# Exercise: comparing band gap, electronic permittivity, formation energy and static permittivity across crystals of space group C2/m

The following table collects the band gap, electronic permittivity, formation energy and static permittivity for 10 crystals of space group C2/m. Every entry comes from a calculation with PBEsol in Quantum ESPRESSO.

| crystal | band gap (eV) | electronic relative permittivity | formation energy (eV/atom) | static relative permittivity |
|---|---|---|---|---|
| Mg3CdF8 | 5.17 | 2.2 | -3.18 | 6 |
| Zn3CdF8 | 3.04 | 2.6 | -2.25 | 8 |
| CaC2 | 2.03 | 4.1 | 0.07 | 9 |
| Mg2CdC3N6 | 2.83 | 3.9 | -0.43 | 10 |
| MgCd2C3N6 | 2.42 | 4.3 | -0.19 | 11 |
| Ga2O3 | 2.23 | 4.1 | -1.93 | 12 |
| K3LaY2Te6 | 1.24 | 6.8 | -1.41 | 13 |
| Sc2Ti2O7 | 3.69 | 4.6 | -3.38 | 16 |
| ZrIn2F6 | 2.66 | 3.3 | -2.81 | 25 |
| Zn3Si2GeN6 | 1.55 | 7.3 | -0.31 | 50 |

The static permittivity ranges from 6 for Mg3CdF8 up to 50 for Zn3Si2GeN6. Now compare static permittivity with electronic permittivity. On the whole, the crystals with a higher static permittivity are also the ones whose electronic permittivity is higher. An exception appears with ZrIn2F6 and MgCd2C3N6. Although ZrIn2F6 has the higher static permittivity (25 against 11), its electronic permittivity of 3.3 is lower than the 4.3 of MgCd2C3N6. The 4 crystals that contain cadmium have a mean static permittivity of 9. For the others, the mean is 21.